## Computed values for films with (110) faces that contain niobium: density of states near the Fermi level and work function

With PBE in SIESTA, the density of states near the Fermi level and work function were calculated for 9 films with (110) faces that contain niobium. The results are listed in the table.

```
crystal         crystal structure                     film  DOS within 0.2 eV of the Fermi level (states/eV per atom)  work function (eV)
TaNb3(110)                  Fm-3m                    4.7 Å                                                      1.418                4.07
Nb2W3(110)                      –  11 Å, Nb at the surface                                                      0.676                4.13
TiNbRu2(110)                    –   9 Å, Nb at the surface                                                      0.617                4.14
NbMo(110)                       –   9 Å, Nb at the surface                                                      0.732                4.05
Ta2NbSiC2(110)               I4mm                    8.7 Å                                                      0.374                4.15
Nb3Ni2(110)                     –  12 Å, Ni at the surface                                                      1.273                3.85
Nb(110)                         –  12 Å, Nb at the surface                                                      1.417                4.16
NbN(110)              zinc blende                   10.1 Å                                                      0.616                4.05
Ta3NbC4(110)               P4/mmm                   11.2 Å                                                      0.318                3.46
```

The density of states near the Fermi level ranges from 0.318 states/eV per atom for Ta3NbC4(110) to 1.418 states/eV per atom for TaNb3(110). A clear link between density of states near the Fermi level and work function is not seen here.